**Calculated outward shift of the neighbours and maximum shift of a host atom for oxygen vacancies**

The table below lists the outward shift of the neighbours and maximum shift of a host atom of 12 oxygen vacancies, all calculated with WC in SIESTA 5.4.2.

\begin{tabular}{lrrrr}
\hline
crystal & crystal structure & defect & mean outward shift of neighbours (Å) & max. shift of a host atom (Å) \\
\hline
Li2O & antifluorite & O vacancy, cell of 23 atoms & 0.060 & 0.1 \\
AlHO2 & – & O vacancy (4-fold site), sheet, cell of 31 atoms & -0.041 & 0.1 \\
MgZn2O3 & C2/m & O vacancy (site 2 of 4), cell of 23 atoms & -0.047 & 0.2 \\
LaNbO4 & I4\_1/a & O vacancy, cell of 23 atoms & -0.079 & 0.2 \\
AlGa2InO6 & Cm & O vacancy (next to 1 Al and 2 Ga), cell of 29 atoms & -0.092 & 0.7 \\
InGaZnO4 & R3m & O vacancy (next to 3 In and 1 Zn), cell of 27 atoms & -0.102 & 0.3 \\
SiSn3O8 & Cmmm & O vacancy (next to 3 Sn), cell of 23 atoms & -0.119 & 0.2 \\
Ti3PbO8 & Cmmm & O vacancy (next to 1 O, 1 Pb and 2 Ti), cell of 23 atoms & -0.180 & 0.8 \\
TiSiO4 & F-43m & O vacancy, cell of 23 atoms & -0.244 & 0.3 \\
Hf3GeO8 & P-43m & O vacancy (4-fold site), cell of 23 atoms & -0.348 & 0.3 \\
NiAs2O4 & P4\_2/mbc & O vacancy (next to 2 As and 1 Ni), cell of 27 atoms & -0.353 & 0.6 \\
SrCaC2O6 & Pmc2\_1 & O vacancy (site 1 of 4), cell of 39 atoms & -0.394 & 0.6 \\
\hline
\end{tabular}

The largest outward shift of the neighbours belongs to the O vacancy in Li2O (0.060 Å), the smallest to the O vacancy in SrCaC2O6 (-0.394 Å). There is a rough inverse trend. A larger maximum shift of a host atom usually comes with a smaller outward shift of the neighbours. Compare the O vacancy in AlGa2InO6 and the O vacancy in TiSiO4: the O vacancy in AlGa2InO6 has a maximum shift of a host atom of 0.7 Å and the O vacancy in TiSiO4 one of 0.3 Å, so the O vacancy in AlGa2InO6 has the larger maximum shift of a host atom. Its outward shift of the neighbours is larger, though: -0.092 Å for the O vacancy in AlGa2InO6, -0.244 Å for the O vacancy in TiSiO4. The O vacancy in Ti3PbO8 and the O vacancy in NiAs2O4 are another exception: the O vacancy in Ti3PbO8 has the larger maximum shift of a host atom (0.8 Å against 0.6 Å), yet its outward shift of the neighbours is larger (-0.180 Å against -0.353 Å).